The table lists the elastic constant C33 and longitudinal speed of sound of 13 crystals of space group R3m that contain phosphorus, calculated with PET-MAD-S 1.6 in UPET. Mean atomic masses are given by the formula of each crystal and are not calculated results.

| crystal | mean atomic mass (u) | C33 (GPa) | longitudinal speed of sound (km/s) |
|---|---|---|---|
| B5SbAsP3 | 34 | 372 | 8.6 |
| GaBP2 | 36 | 281 | 7.7 |
| Al5SbAsP3 | 42 | 148 | 6.3 |
| Ga4InAsP4 | 59 | 151 | 5.3 |
| AlGa3TlP5 | 60 | 155 | 5.3 |
| Ga5SbAsP3 | 64 | 146 | 5.1 |
| GaIn6P7 | 70 | 127 | 4.8 |
| Ga2In2SbP3 | 73 | 130 | 4.6 |
| In2AsP | 84 | 109 | 4.3 |
| GaIn6As5P2 | 85 | 112 | 4.2 |
| In5SbAsP3 | 86 | 108 | 4.2 |
| GaTlAsP | 95 | 121 | 3.9 |
| In7Sb2As4P | 98 | 99 | 3.9 |

Along B5SbAsP3 8.6 km/s, Al5SbAsP3 6.3 km/s, Ga5SbAsP3 5.1 km/s, In5SbAsP3 4.2 km/s, where a single element moves down its group, the longitudinal speed of sound drops at every step. In most cases, where the mean atomic mass is higher, the longitudinal speed of sound is lower. Averaged over the 7 crystals that contain indium, the longitudinal speed of sound is 4.5 km/s. Over the remaining crystals it is 6.1 km/s.